Effective electron mass and band gap of crystals that contain phosphorus

This table lists the effective electron mass and band gap of 13 crystals that contain phosphorus, calculated with PBE in SIESTA.

```
crystal      structure  electron mass (mₑ)  band gap (eV)
AlGa2P3O12          C2               0.607           4.59
Y2AsPO8          I-4m2               0.711           3.74
Li2NbPO6            R3               1.570           3.09
Sb2AsPO10           C2               0.561           1.77
Al2GaIn2P5          C2               0.124           1.69
Al5As2P3           R3m               0.330           1.41
Al3AsP2           P3m1               0.329           1.39
Al4AsP3           Amm2               0.314           1.35
K4Si7Sn5P12         Pm               0.425           1.18
Ga5InP6             Cm               0.120           1.06
Al5Sb2As2P          Cm               0.362           1.03
AlIn5P6             Pm               0.075           0.89
Al5Sb2As2P         R3m               0.118           0.55
```

Within the table, the band gap is largest for AlGa2P3O12, at 4.59 eV, and smallest for Al5Sb2As2P (R3m), at 0.55 eV. As a tendency, the band gap is larger for crystals whose effective electron mass is larger. The tendency does not hold for K4Si7Sn5P12 and Al2GaIn2P5. Although the effective electron mass of K4Si7Sn5P12 is larger (0.425 mₑ compared with 0.124 mₑ), its band gap, 1.18 eV, is smaller than that of Al2GaIn2P5, 1.69 eV. Of the crystals listed, 4 contain oxygen. Their mean band gap is 3.30 eV, against 1.17 eV for the remainder.